## Crystals of space group P-6m2, with calculated density and volume per atom

This table holds calculated density and volume per atom for 15 crystals of space group P-6m2. The method was rVV10, and the program Quantum ESPRESSO 7.5. Unlike the other columns, the mean atomic mass was not calculated but derived from the formula.

```
crystal    density (g/cm³)  mean atomic mass (u)  volume per atom (Å³)
LaPbPI2               4.63                 126.2                  45.3
YPbPI2                4.56                 116.2                  42.3
GaTlSeS               5.89                  96.3                  27.1
MoSnS4                4.59                  57.1                  20.7
TiPBr                 3.75                  52.9                  23.4
AlBAs2                3.19                  46.9                  24.4
SiGe2C                3.40                  46.3                  22.6
GaN                   4.89                  41.9                  14.2
BSbN2                 5.30                  40.1                  12.6
AlBP2                 1.89                  24.9                  21.9
Al2B2AsN3             2.43                  24.1                  16.4
Al2B2P3N              1.99                  22.8                  19.0
BP                    2.08                  20.9                  16.7
B2PN                  2.16                  16.7                  12.8
BN                    2.27                  12.4                   9.1
```

As a tendency, the crystals whose mean atomic mass is higher also show a larger volume per atom. BSbN2 and BP do not follow the tendency. The mean atomic mass is 40.1 u for BSbN2 and 20.9 u for BP, so higher for BSbN2, while the volume per atom of BSbN2 (12.6 Å³) is smaller than that of BP (16.7 Å³). A further exception concerns GaN and Al2B2P3N. GaN has the higher mean atomic mass of the two (41.9 u against 22.8 u), yet its volume per atom is smaller than that of Al2B2P3N (14.2 Å³ against 19.0 Å³). Averaged over the 6 crystals that contain nitrogen, the volume per atom is 14.0 Å³, against 27.2 Å³ for the remaining crystals.